Listed below are 8 crystals that contain oxygen with their band gap and effective electron mass, all calculated in VASP with PBE+D3(BJ). The geometries used here had been relaxed with r2SCAN.

```
crystal              band gap (eV)  electron mass (mₑ)
SiO2 (P6_3/mmc)              5.460               0.600
In4Te5O (Cm)                 0.657               0.149
MgGa2O4 (Imma)               2.772               0.265
MgZn2CdSi2O8 (C2/m)          2.306               0.313
MgSiO3 (P2_1/c)              4.889               0.432
LaLuAl2O6 (P-3m1)            3.341               0.389
ZnCdSiO4 (Imma)              1.656               0.283
MgZnSiO4 (Imma)              3.224               0.344
```

The largest effective electron mass is found for SiO2 and the smallest for In4Te5O, with 0.600 mₑ and 0.149 mₑ. A larger effective electron mass mostly goes with a larger band gap.

Compared with MgGa2O4, MgZn2CdSi2O8 has the larger effective electron mass (0.313 mₑ against 0.265 mₑ) and still the smaller band gap (2.306 eV against 2.772 eV). Crystals that contain silicon, 5 in number, average 0.394 mₑ in effective electron mass. The remaining ones average 0.268 mₑ.